The gap between filled and empty levels and defect formation energy were calculated for 11 point defects in crystals that contain zinc. The method is PBEsol. The program is VASP 6.6.1.

```
crystal,crystal structure,defect,gap between filled and empty levels (eV),defect formation energy (eV)
Mg2ZnCdO4,P3m1,"Zn vacancy, cell of 31 atoms",0.0,5.8
ZnTe,wurtzite,"H interstitial, cell of 37 atoms",0.0,1.9
Mg6ZnO7,C2/m,"Mg vacancy (site 3 of 3), cell of 41 atoms",0.0,7.8
ZnCdSiO4,I2_12_12_1,"Si-on-Cd antisite, cell of 28 atoms",0.6,0.6
MgZn4CdO6,P3m1,"O vacancy (site 3 of 6), cell of 35 atoms",0.6,3.9
ZnCd4Te5,R3m,"Te vacancy (site 1 of 5), cell of 29 atoms",0.8,2.5
Zn4CdSe5,R3m,"Cd-on-Zn antisite (site 2 of 4), cell of 30 atoms",0.8,0.3
ZnHgO2,R3m,"O vacancy (1-fold site), cell of 27 atoms",0.8,0.3
Ba2ZnWO6,Fm-3m,"O vacancy, cell of 39 atoms",1.1,5.3
MgZn3O4,Amm2,"Mg-on-Zn antisite (site 1 of 2), cell of 32 atoms",1.2,-2.4
MgZnO2,R-3m,"Mg-on-Zn antisite, cell of 28 atoms",2.7,-2.9
```

The defect formation energy and the gap between filled and empty levels tend to move in opposite directions. A higher defect formation energy mostly goes with a smaller gap between filled and empty levels. Compare the O vacancy in Ba2ZnWO6 and the Si-on-Cd antisite in ZnCdSiO4. The O vacancy in Ba2ZnWO6 has a higher defect formation energy, 5.3 eV against 0.6 eV. Yet its gap between filled and empty levels is larger, 1.1 eV against 0.6 eV. The defect formation energy is highest for the Mg vacancy in Mg6ZnO7 (7.8 eV) and lowest for the Mg-on-Zn antisite in MgZnO2 (−2.9 eV). The defects carry no charge. Their energies refer to the pure elements as the source and sink of atoms.